This section treats 12 single layers. The table gives their band gap, electron affinity and ionisation energy, each computed with r2SCAN+D3(BJ) in GPAW. We take the crystal structures from relaxations carried out beforehand with PBEsol.

```
crystal    band gap (eV)  electron affinity (eV)  ionisation energy (eV)
MgCl2              7.106                     1.5                   8.641
Mg3BrCl5           6.674                     1.6                   8.259
Mg3Br4Cl2          6.155                     1.8                   7.934
Mg3Br5Cl           5.900                     1.8                   7.725
MgBr2              5.832                     1.9                   7.724
SnO                2.858                     2.8                   5.696
AgI                2.546                     3.3                   5.838
AgCl               2.331                     4.8                   7.112
AgBr               2.264                     4.4                   6.655
GaInSeS            1.873                     4.3                   6.138
Sb2Te3             0.937                     4.1                   5.037
Sb2Se3             0.790                     4.7                   5.539
```

The band gap and the ionisation energy largely move together: where the band gap is larger, the ionisation energy is usually higher too. One exception concerns SnO and AgBr: SnO has the larger band gap, 2.858 eV compared with 2.264 eV, but its ionisation energy, 5.696 eV, is lower than the 6.655 eV of AgBr. The 5 crystals that contain magnesium have a mean ionisation energy of 8.057 eV, the others one of 6.002 eV. Among these crystals, MgCl2 has the highest ionisation energy, 8.641 eV, and Sb2Te3 the lowest, 5.037 eV.